### Table: net spin moment per atom and formation energy of crystals that contain oxygen

We calculated net spin moment per atom and formation energy for 14 crystals that contain oxygen. The method was PBEsol and the program was SIESTA. The results are collected in the table below. The mean atomic mass follows from the formula alone. No calculation of the crystal is needed for it.

```
crystal,net moment per atom (μB),formation energy (eV/atom),mean atomic mass (u)
Fe3NiO (Pm-3m),1.57,-0.23,48.45
MnNiC2O6 (R-3),0.30,-1.34,23.36
MgCo4NiO8 (F-43m),0.14,-1.36,31.91
Li4ZnFeO4 (P-3m1),0.40,-1.64,21.30
TaFePb2O6 (Pmm2),0.40,-2.00,74.72
ZrMn2SnO6 (R3),1.00,-2.08,41.58
Mg2VFeO6 (P4/mmm),0.24,-2.13,25.14
Sr2RuGeO6 (I4/m),0.20,-2.23,44.49
Al4NiPdO8 (F-43m),0.01,-2.30,28.65
Ca4CoNiO6 (C2/m),0.17,-2.44,31.16
Sr2ZrRuO6 (I4/m),0.20,-2.74,46.35
TaNb2VO8 (Cmmm),0.24,-2.81,45.47
TiTa3O8 (P2/m),0.04,-2.87,59.89
LaTiTaNbO8 (P2),0.08,-3.08,49.05
```

For most crystals here, the net spin moment per atom and the formation energy change in the same direction. A larger net spin moment per atom usually comes with a higher formation energy. The tendency does not hold everywhere. Take TaNb2VO8 and MgCo4NiO8. The net spin moment per atom of TaNb2VO8 is 0.24 μB and that of MgCo4NiO8 is 0.14 μB, so TaNb2VO8 has the larger net spin moment per atom. Even so, the formation energy of TaNb2VO8 is lower than that of MgCo4NiO8, -2.81 eV/atom compared with -1.36 eV/atom. The 4 crystals that contain iron have a mean net spin moment per atom of 0.65 μB. For the rest, the mean is 0.24 μB.